### Computed density and lattice parameter a for a set of crystals of space group Imm2 that contain antimony

Calculated values of the density and lattice parameter a are presented for 11 crystals of space group Imm2 that contain antimony. The calculations were carried out with CP2K 2026.2 at the PBEsol level. Unlike the other columns, the mean atomic mass is determined by the formula and not by calculation.

```
crystal      density (g/cm³)  mean atomic mass (u)   a (Å)
La2Al2InSb               5.9                  94.7  4.4952
GeSb2Te2Se2              5.8                 104.2  5.8985
In3Sb2As                 5.5                 110.5  4.5614
In5Sb2As3                5.5                 104.2  4.4707
GaIn2Sb3                 5.5                 110.8  4.5526
GaIn2SbAs2               5.5                  95.2  4.3509
GaSb2As2P                5.4                  82.3  3.9914
In3Sb2P                  5.4                 103.2  4.4920
AlIn2Sb3                 5.1                 103.7  4.5675
AlIn2SbAs2               5.0                  88.0  4.3395
Al2Ga3Sb4As              4.8                  82.5  4.3178
```

Values of the lattice parameter a range from 3.9914 Å for GaSb2As2P to 5.8985 Å for GeSb2Te2Se2. A higher mean atomic mass is, for the most part, accompanied by a larger lattice parameter a.

One exception is GaIn2Sb3 relative to GeSb2Te2Se2. The mean atomic mass is 110.8 u for GaIn2Sb3 and 104.2 u for GeSb2Te2Se2, but the lattice parameter a of GaIn2Sb3, 4.5526 Å, is smaller than the 5.8985 Å of GeSb2Te2Se2. Another deviation concerns In5Sb2As3 and La2Al2InSb. Although the mean atomic mass of In5Sb2As3 is higher (104.2 u versus 94.7 u), its lattice parameter a is smaller (4.4707 Å versus 4.4952 Å). Despite an almost identical mean atomic mass, at 104.2 u for GeSb2Te2Se2 and 103.7 u for AlIn2Sb3, the two crystals differ markedly in lattice parameter a: 5.8985 Å against 4.5675 Å.